The surface energy, mean nearest-neighbour distance and minimum direct gap given below were computed for 11 films that contain scandium at the PBEsol level, with the unnamed plane-wave code used for all runs.

| crystal | crystal structure | film | surface energy (J/m²) | mean nearest-neighbour distance (Å) | minimum direct gap (eV) |
|---|---|---|---|---|---|
| ScZrTaO6(100) | P4_2nm | 4.8 Å | 1.1 | 1.91 | 4.0 |
| Sc2O3(100) | C2/m | 11.3 Å | 1.0 | 2.04 | 3.7 |
| LaScO3(001) | Pnma | 11.3 Å | 1.2 | 2.11 | 3.6 |
| CuScO2(11-20) | R-3m | 9.6 Å | 1.1 | 1.86 | 2.3 |
| ScAlN2(010) | Pna2_1 | 3.4 Å | 1.7 | 1.85 | 2.0 |
| ScAl2InN4(11-20) | P3m1 | 5.0 Å | 1.7 | 1.91 | 1.3 |
| Y2ScGaN4(010) | Cm | 6.5 Å | 1.6 | 2.01 | 1.2 |
| Y2ScInN4(010) | C2/m | 6.7 Å | 2.1 | 2.14 | 0.9 |
| YSc3InN5(110) | I4mm | 4.6 Å | 1.1 | 2.16 | 0.8 |
| Sc2AlInN4(11-20) | R-3m | 6.3 Å | 2.2 | 2.03 | 0.7 |
| ScTaO4(100) | Cmmm | 10.0 Å | 2.2 | 1.93 | 0.4 |

In terms of minimum direct gap, ScZrTaO6(100) comes out on top with 4.0 eV, and ScTaO4(100) at the bottom with 0.4 eV. A higher surface energy mostly goes together with a smaller minimum direct gap in this table. Exceptions exist, such as ScAlN2(010) compared with YSc3InN5(110). The surface energy of ScAlN2(010) (1.7 J/m²) is higher than that of YSc3InN5(110) (1.1 J/m²), but its minimum direct gap (2.0 eV) is larger than 0.8 eV. A mean minimum direct gap of 2.8 eV is obtained for the 5 crystals that contain oxygen, compared with 1.1 eV for the others.